# Crystals with the Heusler structure: calculated density, band gap and lattice parameter a

We calculate the density, band gap and lattice parameter a of 11 crystals with the Heusler structure with r2SCAN+D3(BJ) in GPAW, and the table below gives the results. The mean atomic mass does not come from the calculations: it follows from the formula.

```
crystal  density (g/cm³)  band gap (eV)  mean atomic mass (u)  a (Å)
Ba2AuAs              7.2            0.8                 136.6   7.96
Sr2AuAs              6.9            0.7                 111.8   7.56
Zn2AgAu             11.8            0.0                 108.9   6.25
Ca2AuAs              6.3            0.4                  88.0   7.18
Mg2AuAs              7.3            0.0                  80.1   6.63
Li2AuAs              8.1            0.0                  71.4   6.16
KLi2Sb               3.2            1.9                  43.7   7.11
LiMg2Ag              3.8            0.0                  40.9   6.58
NaLi2Sb              3.5            1.2                  39.7   6.73
Li2CuAs              4.9            0.0                  38.1   5.91
NaLi2As              2.9            1.7                  27.9   6.33
```

Going down the group in the series Mg2AuAs 0.0 eV, Ca2AuAs 0.4 eV, Sr2AuAs 0.7 eV, Ba2AuAs 0.8 eV, the band gap increases at every step. In most cases, a higher density goes with a smaller band gap. The tendency does not hold for Ba2AuAs and LiMg2Ag. Although Ba2AuAs has the higher density of the two, 7.2 g/cm³ against 3.8 g/cm³, its band gap of 0.8 eV is larger than the 0.0 eV of LiMg2Ag. For the remaining crystals the mean band gap is 1.0 eV, while for the 6 that contain gold it is 0.3 eV.